Computed formation energy, mean nearest-neighbour distance and density of selected crystals that contain phosphorus

For 16 crystals that contain phosphorus, formation energy, mean nearest-neighbour distance and density were computed at the PBEsol level using the unnamed plane-wave code and are summarized in the table. Unlike the other columns, the mean atomic mass follows from the chemical formula rather than from calculation.

```
crystal	structure	formation energy (eV/atom)	mean nearest-neighbour distance (Å)	mean atomic mass (u)	density (g/cm³)
Au2GeSbP	Amm2	0.18	2.438	124	9.3
Ca3Ag3AsP2	P3	-0.81	2.736	65	5.5
NaSrP	P-62m	-0.82	2.987	47	3.2
K4PCl	R-3m	-0.76	3.174	37	1.7
AlIn2SbP2	Imm2	-0.19	2.526	73	4.6
Ga2PCl	R-3m	-0.32	2.606	51	4.4
Hg3P2	Ia-3	0.19	2.511	133	9.3
Mo2PN	P-6m2	-0.52	2.258	59	8.3
Al5SbAsP3	R3m	-0.41	2.410	42	3.1
Ga3Sb2P	P3m1	-0.15	2.497	81	5.2
Ga7As5P2	R3m	-0.34	2.407	66	5.0
MgZr2P3Cl	P4/mmm	-1.07	2.587	48	4.0
In6As5P	Cm	-0.19	2.606	91	5.5
Al4SbPS3	P-6m2	-0.37	2.436	40	3.2
Al3In2As2P3	R3m	-0.36	2.428	55	3.9
In3Sb2P	Pmm2	-0.08	2.670	103	5.5
```

- The mean nearest-neighbour distance of K4PCl, 3.174 Å, is the maximum of the set. The minimum, 2.258 Å, belongs to Mo2PN.
- Mean nearest-neighbour distance and formation energy show no systematic correlation here.
- Mean nearest-neighbour distance is almost the same for Au2GeSbP and Al5SbAsP3 (2.438 Å, 2.410 Å), whereas their formation energy values are 0.18 eV/atom and -0.41 eV/atom.